Exercise: maximum gap near the Fermi level and change in volume per atom for point defects in crystals that contain oxygen

The table lists the maximum gap near the Fermi level and change in volume per atom of 11 point defects in crystals that contain oxygen. All values were calculated with PBE in CP2K.

| crystal | crystal structure | defect | max. gap near the Fermi level (eV) | change in volume (%) |
|---|---|---|---|---|
| Ta2O5 | Cmmm | 10% P | 0.30 | 0.4 |
| LuNbSi2O8 | I-4m2 | In-doped, cell of 48 atoms | 3.00 | 3.4 |
| SiO2 | P3_221 | 5.56% F | 3.25 | 6.0 |
| WO3 | Cmcm | 12.5% Nb | 1.50 | 1.0 |
| GaInBi2O6 | R3 | Cd-doped, cell of 30 atoms | 1.84 | -2.1 |
| SiGeO4 | Cmmm | Ga-doped, +1% biaxial strain in the (001) plane, cell of 24 atoms | 2.30 | 2.2 |
| Mg2Zn3O5 | I-4m2 | 20% F | 0.45 | 6.5 |
| Ba3Zr2O7 | I4/mmm | 14.3% As | 1.24 | 14.3 |
| InGaZnO4 | R3m | 14.3% Si | 1.03 | -0.3 |
| HfTiO4 | Pmma | 25% Pd | 1.02 | 0.9 |
| AlGaO3 | P2_1 | 16.7% N | 1.97 | 3.7 |

Sort the crystals by change in volume per atom. The maximum gap near the Fermi level then rises and falls without a clear trend.